### Product of resistivity and mean free path, Fermi velocity and Debye temperature for crystals of three elements

Listed: product of resistivity and mean free path, Fermi velocity and Debye temperature of 8 crystals of three elements. All values were calculated with r2SCAN in the unnamed code.

| crystal | structure | resistivity × mean free path (×10⁻¹⁶ Ω m²) | mean Fermi velocity (×10⁵ m/s) | elastic Debye temperature (K) |
|---|---|---|---|---|
| TaNbW2 | Cmm2 | 7.3 | 5.9 | 307.00 |
| TaNbMo2 | P2/m | 7.0 | 6.1 | 334.19 |
| TaW2Mo | P4mm | 8.9 | 7.6 | 362.49 |
| NbAl2Ir | P4/mmm | 11.4 | 5.1 | 391.00 |
| PtRuW2 | Pmm2 | 8.5 | 4.5 | 395.59 |
| Nb2SiC | P-6m2 | 21.0 | 3.1 | 458.67 |
| TiWC2 | Pmm2 | 9.7 | 2.8 | 554.50 |
| ZrHfN2 | P-6m2 | 14.1 | 4.8 | 565.28 |

The Debye temperature of ZrHfN2, 565.28 K, is the highest Debye temperature in the table. At the other end stands TaNbW2 with 307.00 K. As a rule, the Fermi velocity falls as the Debye temperature rises in this table. TaW2Mo and TaNbW2 run against this. TaW2Mo has the higher Debye temperature (362.49 K against 307.00 K), but its Fermi velocity, 7.6 ×10⁵ m/s, is higher than the 5.9 ×10⁵ m/s of TaNbW2. Averaged over the 3 crystals that contain tantalum, the Debye temperature is 334.56 K. Over the remaining crystals it is 473.01 K.